## The minimum direct gap and electron affinity of films with (11-20) faces that contain oxygen, as calculated

All values in the table come from LDA calculations in SIESTA 5.4.2, and they cover the minimum direct gap and electron affinity of 11 films with (11-20) faces that contain oxygen. Before these calculations, I relaxed the structures with PBE.

| crystal | crystal structure | film | minimum direct gap (eV) | electron affinity (eV) |
|---|---|---|---|---|
| LiBiO3(11-20) | R-3c | 5.5 Å | 0.227 | 6.90 |
| ZnSnO3(11-20) | R3c | 10.7 Å | 0.744 | 6.34 |
| Li2NbBiO6(11-20) | R-3 | 10.5 Å | 0.781 | 6.64 |
| MgZnO2(11-20) | R-3m | 6.1 Å | 1.060 | 4.01 |
| MgGaInO4(11-20) | R3m | 5.1 Å | 1.376 | 4.62 |
| InGaZnO4(11-20) | R3m | 8.4 Å | 1.426 | 5.13 |
| ZnGeO3(11-20) | R-3 | 10.1 Å | 1.610 | 5.93 |
| LiNbO3(11-20) | R3c | 10.4 Å | 2.999 | 3.90 |
| MgO(11-20) | P6_3/mmc | 7.0 Å | 3.102 | 2.41 |
| LiTaO3(11-20) | R3c | 5.2 Å | 3.713 | 2.79 |
| KCaCO3F(11-20) | P-6m2 | 12.9 Å | 4.034 | 1.80 |

There is a tendency for a larger minimum direct gap to come with a smaller electron affinity. ZnGeO3(11-20) doesn't follow this. Its minimum direct gap is larger than that of MgZnO2(11-20) (1.610 eV against 1.060 eV), yet its electron affinity, 5.93 eV, is larger than the 4.01 eV of MgZnO2(11-20). Looking at minimum direct gap, KCaCO3F(11-20) comes out highest at 4.034 eV and LiBiO3(11-20) lowest at 0.227 eV.